Using MACE-MPA-0 in MACE, the bulk modulus and mean nearest-neighbour distance were calculated for 15 crystals of space group Amm2, and the results are tabulated below.

\begin{tabular}{lrr}
\hline
crystal & bulk modulus (GPa) & mean nearest-neighbour distance (Å) \\
\hline
SrSn2PbO6 & 123 & 2.17 \\
Ni5CuSb2 & 146 & 2.56 \\
TaWSi2Ge2 & 191 & 2.67 \\
Ni2Pd3PtSi3 & 178 & 2.38 \\
MgZn3TeS3 & 56 & 2.41 \\
GaIn3BiAs3 & 42 & 2.68 \\
Ni2Cu3AgSn2 & 110 & 2.63 \\
SrHf2PbS6 & 53 & 2.59 \\
SrRu2PbO6 & 123 & 2.13 \\
MnFeNi3PdPt2 & 198 & 2.60 \\
CuAg6Pt7 & 141 & 2.78 \\
Al7Co4CuRh2 & 183 & 2.48 \\
Ta3Nb3Zn4 & 160 & 2.56 \\
KHf2AlO6 & 59 & 1.98 \\
Ni3Ag3Sn2 & 99 & 2.70 \\
\hline
\end{tabular}

The bulk modulus of MnFeNi3PdPt2 is the highest in the table, at 198 GPa, and that of GaIn3BiAs3 the lowest, at 42 GPa. Sorting by bulk modulus does not bring the mean nearest-neighbour distance into any clear order. Averaged over the 3 crystals that contain platinum, the bulk modulus is 172 GPa. The remaining crystals average 112 GPa.